# Calculated formation energy and mean nearest-neighbour distance for crystals of three elements

We calculate the formation energy and mean nearest-neighbour distance of 11 crystals of three elements with LDA in VASP and collect the values in the table below.

```
crystal              formation energy (eV/atom)  mean nearest-neighbour distance (Å)
Ga2SbAs (P-4m2)                          -0.184                                2.501
Sc3Al2N5 (Immm)                          -1.910                                2.106
Al2Ga3As5 (Cm)                           -0.375                                2.433
GaIn3N4 (P-43m)                          -0.311                                2.024
ZrWO5 (Cc)                               -2.986                                1.859
BiSbTe3 (P2/m)                           -0.164                                3.037
NiCu2Sn (Pm)                             -0.086                                2.549
YScN2 (R-3m)                             -2.157                                2.295
Al2TeSe (P-3m1)                          -0.471                                2.536
GaHgS2 (P-6m2)                           -0.250                                2.409
Ir3Ru2Si10 (I4/mmm)                      -0.448                                2.442
```

- Crystals with a larger mean nearest-neighbour distance mostly have a higher formation energy as well.
- Al2TeSe and GaHgS2 go against this tendency: Al2TeSe has the larger mean nearest-neighbour distance (2.536 Å against 2.409 Å), yet its formation energy is lower (-0.471 eV/atom against -0.250 eV/atom).
- YScN2 and GaIn3N4 form one more exception. YScN2 has the larger mean nearest-neighbour distance, 2.295 Å against 2.024 Å, but the formation energy of YScN2, at -2.157 eV/atom, is lower than the -0.311 eV/atom we find for GaIn3N4.
- NiCu2Sn has the highest formation energy in the table, -0.086 eV/atom, and ZrWO5 the lowest, -2.986 eV/atom.